### Computed bulk modulus and volume per atom for crystals of three elements

Calculations with PET-OMAD-S in UPET gave the bulk modulus and volume per atom of 9 crystals of three elements, which are listed in the table. The mean atomic masses were derived from the formulas alone.

| crystal | structure | bulk modulus (GPa) | volume per atom (Å³) | mean atomic mass (u) |
|---|---|---|---|---|
| Rb3I2Br | P4/mmm | 14 | 38.720 | 98 |
| ZnCdTe2 | P3m1 | 43 | 31.072 | 108 |
| Ag3Hg3Sn2 | Pmm2 | 65 | 20.830 | 145 |
| HfGaPd2 | Heusler | 158 | 15.928 | 115 |
| ScBN2 | Pna2_1 | 200 | 9.017 | 21 |
| PdIrO2 | R-3m | 204 | 12.429 | 83 |
| MoSiO5 | Amm2 | 219 | 11.300 | 29 |
| Ta3SiC2 | P6_3/mmc | 237 | 12.627 | 99 |
| TiGaN2 | P4/mmm | 263 | 9.460 | 36 |

The bulk modulus was highest for TiGaN2, with 263 GPa, and lowest for Rb3I2Br, with 14 GPa. In general, the volume per atom was smaller where the bulk modulus was higher. Ta3SiC2 (bulk modulus 237 GPa, volume per atom 12.627 Å³) and ScBN2 (bulk modulus 200 GPa, volume per atom 9.017 Å³) did not fit: the crystal with the higher bulk modulus had the larger volume per atom.